**Worked example with crystals of space group P2_13: linear thermal expansion coefficient at 300 K, minimum optical phonon frequency, Young's modulus and formation energy**

In this example, VASP and PBEsol were used to calculate the linear thermal expansion coefficient at 300 K, minimum optical phonon frequency, Young's modulus and formation energy for 11 crystals of space group P2_13, and the results are collected in the table below.

```
crystal  linear thermal expansion at 300 K (×10⁻⁶/K)  min. optical phonon at Γ (cm⁻¹)  Young's modulus (GPa)  formation energy (eV/atom)
AlPt                                            9.24                            98.95                 217.00                      -1.058
ReSi                                            6.09                           128.73                 280.42                      -0.352
CoSbS                                           8.45                           113.04                 226.87                      -0.472
FeSi                                            6.91                           212.59                 371.23                      -0.644
PdBiSe                                          9.48                            50.93                  83.99                      -0.396
NiSbS                                          10.20                            90.96                 152.19                      -0.409
AlRu                                            7.68                           117.70                 222.24                      -0.454
CoAsS                                           7.65                           158.98                 285.30                      -0.569
CoSi                                            8.26                           203.22                 327.19                      -0.736
PdAsSe                                          8.24                            82.05                 110.85                      -0.391
RuSi                                            5.64                           162.62                 285.24                      -0.704
```

Looking down the column, NiSbS has the largest linear thermal expansion coefficient at 300 K in the table (10.20 ×10⁻⁶/K), while RuSi has the smallest (5.64 ×10⁻⁶/K). One trend stands out: when the minimum optical phonon frequency is higher, the linear thermal expansion coefficient at 300 K is in most cases smaller. Looking closely, CoSi and ReSi do not fit the pattern. The minimum optical phonon frequency is 203.22 cm⁻¹ for CoSi and 128.73 cm⁻¹ for ReSi, while the linear thermal expansion coefficient at 300 K is 8.26 ×10⁻⁶/K for CoSi and 6.09 ×10⁻⁶/K for ReSi, so the linear thermal expansion coefficient at 300 K of CoSi is larger. Of the crystals listed, 4 contain silicon. Their mean linear thermal expansion coefficient at 300 K is 6.72 ×10⁻⁶/K, while the others have a mean of 8.71 ×10⁻⁶/K.